Calculated lattice parameter c and mean nearest-neighbour distance for crystals of space group P4_2/mnm that contain oxygen

The following data cover 12 crystals of space group P4_2/mnm that contain oxygen. For each, the table gives the lattice parameter c and mean nearest-neighbour distance, calculated with LDA in VASP.

```
crystal   c (Å)  mean nearest-neighbour distance (Å)
SiO2     2.6731                                1.760
GeO2     2.8724                                1.875
CuO      2.9427                                1.877
VO2      2.7226                                1.884
ZnO      3.2139                                1.919
TiO2     2.9230                                1.932
MoO2     2.6762                                1.944
NbO2     2.8727                                1.999
SnO2     3.1989                                2.047
HfO2     3.1803                                2.060
CdO      3.6161                                2.139
BiO2     3.5196                                2.210
```

- Broadly, the mean nearest-neighbour distance follows the lattice parameter c: a larger lattice parameter c mostly goes with a larger mean nearest-neighbour distance.
- Compare CuO with MoO2: the lattice parameter c of CuO is larger (2.9427 Å against 2.6762 Å), while its mean nearest-neighbour distance is smaller (1.877 Å against 1.944 Å). This runs against the tendency.
- Among these crystals the lattice parameter c is largest for CdO and smallest for SiO2, with values of 3.6161 Å and 2.6731 Å.